## Computed Debye temperature, bulk modulus and Poisson's ratio for crystals of space group Cm

We worked through 11 crystals of space group Cm in SevenNet, computing the Debye temperature, bulk modulus and Poisson's ratio of each with SevenNet-0, and the results went into the table below.

```
crystal      elastic Debye temperature (K)  bulk modulus (GPa)  Poisson's ratio
Hf2Ti3TaN6                          485.27                 290           0.3431
YScAlInN4                           574.69                 184           0.2896
LaY5Al2O12                          461.60                 130           0.3141
MgZn2Cd2O5                          330.34                 109           0.3716
BaSrIn2O5                           339.82                  96           0.3177
Ti4Pb2ClO9F                         343.56                  93           0.3355
CaMg2CdO4                           364.75                  86           0.3611
Al3GaS6                             413.99                  73           0.3047
AlGa3S6                             327.62                  65           0.3278
Gd3GaO6                             290.59                  64           0.2822
AlGaIn2Se6                          188.68                  43           0.3501
```

For Poisson's ratio, the range ran from 0.2822 for Gd3GaO6 up to 0.3716 for MgZn2Cd2O5. Here Poisson's ratio did not follow Debye temperature in either direction in any clear way.